# The lattice parameter a and density of states near the Fermi level of crystals of space group P-6m2 that contain sulfur from calculation

The table lists the calculated lattice parameter a and density of states near the Fermi level of 9 crystals of space group P-6m2 that contain sulfur, obtained with r2SCAN+D3(BJ) in GPAW.

| crystal | a (Å) | DOS within 0.2 eV of the Fermi level (states/eV per atom) |
|---|---|---|
| TaTeS | 3.4656 | 0.996 |
| NbTeS | 3.4620 | 1.089 |
| ZrReTe2S2 | 3.4050 | 0.898 |
| ReWTe2S2 | 3.3895 | 0.270 |
| ReTeS | 3.3561 | 0.798 |
| TaNbS4 | 3.3268 | 0.830 |
| TaMoS4 | 3.2488 | 0.392 |
| TaWS4 | 3.2455 | 0.389 |
| TiMoS4 | 3.2442 | 0.272 |

The crystals with a larger lattice parameter a mostly also have a higher density of states near the Fermi level. One exception is ReWTe2S2, whose lattice parameter a (3.3895 Å) is larger than that of TaMoS4 (3.2488 Å) while its density of states near the Fermi level (0.270 states/eV per atom) is lower than that of TaMoS4 (0.392 states/eV per atom). The mean lattice parameter a is 3.4156 Å for the 5 crystals that contain tellurium and 3.2663 Å for the others. Among these crystals, TaTeS has the largest lattice parameter a, at 3.4656 Å, and TiMoS4 the smallest lattice parameter a, at 3.2442 Å.